### Bulk modulus and Poisson's ratio of crystals of space group P6_3/mmc

Calculated with PBEsol in Quantum ESPRESSO 7.5: bulk modulus and Poisson's ratio of 19 crystals of space group P6_3/mmc.

| crystal | bulk modulus (GPa) | Poisson's ratio |
|---|---|---|
| CsF | 19.99 | 0.39 |
| InCuO2 | 137.61 | 0.38 |
| ScAgO2 | 137.82 | 0.37 |
| HfAlPd2 | 170.62 | 0.34 |
| YScO3 | 163.43 | 0.31 |
| RbAuTe | 31.64 | 0.30 |
| Nb2SiAs | 164.40 | 0.28 |
| Sn | 42.28 | 0.27 |
| KHgAs | 29.66 | 0.26 |
| NaNbSe2 | 67.94 | 0.24 |
| Ti2SiN | 195.75 | 0.24 |
| NaNbS2 | 82.97 | 0.24 |
| LiNbO2 | 164.86 | 0.23 |
| NaTaO2 | 166.65 | 0.22 |
| LiTaSe2 | 76.41 | 0.22 |
| LiNbS2 | 87.97 | 0.21 |
| BaLiP | 43.01 | 0.21 |
| LaAl3C3 | 148.61 | 0.18 |
| C | 450.24 | 0.07 |

Sorting by Poisson's ratio does not bring out any clear order in bulk modulus.